This table contains calculated values of the work function, maximum atomic spin moment and density of states near the Fermi level for 9 films with (10-10) faces. The calculations were made with LDA in SIESTA. The calculations were based on structures previously relaxed with PBE.

```
crystal	crystal structure	film	work function (eV)	max. spin moment of an atom (μB)	DOS within 0.2 eV of the Fermi level (states/eV per atom)
FeGe(10-10)	P6/mmm	14.3 Å	4.5	2.19	0.77
Fe2Si(10-10)	P-3m1	13.6 Å	4.7	2.55	0.77
CrSb(10-10)	NiAs type	3.5 Å	4.9	3.49	1.07
FeNi(10-10)	R-3m	3.6 Å	4.6	2.95	1.24
MnTe(10-10)	NiAs type	14.6 Å	4.9	4.11	0.75
MnFeTe2(10-10)	P-3m1	10.8 Å	4.8	3.84	1.01
CoAg(10-10)	R-3m	4.7 Å	4.8	1.89	1.54
MnZnTe2(10-10)	P-3m1	7.1 Å	5.0	4.29	0.50
FeTe(10-10)	NiAs type	7.1 Å	4.7	2.20	1.47
```

CoAg(10-10) has the highest density of states near the Fermi level of the table, 1.54 states/eV per atom, and MnZnTe2(10-10) the lowest, 0.50 states/eV per atom. Crystals with a larger maximum atomic spin moment tend to have a lower density of states near the Fermi level. This does not hold for FeNi(10-10) and FeGe(10-10). The maximum atomic spin moment of FeNi(10-10) is larger, 2.95 μB against 2.19 μB, while its density of states near the Fermi level is higher, 1.24 states/eV per atom against 0.77 states/eV per atom. CrSb(10-10) is also an exception. Although a larger maximum atomic spin moment is recorded for CrSb(10-10) than for Fe2Si(10-10) (3.49 μB vs. 2.55 μB), a higher density of states near the Fermi level is obtained for it (1.07 states/eV per atom vs. 0.77 states/eV per atom). Despite almost equal values of maximum atomic spin moment, 2.19 μB for FeGe(10-10) and 2.20 μB for FeTe(10-10), the density of states near the Fermi level is 0.77 states/eV per atom for the one and 1.47 states/eV per atom for the other. Crystals that contain manganese, 3 in number, have a mean density of states near the Fermi level of 0.75 states/eV per atom. For the others the mean is 1.14 states/eV per atom.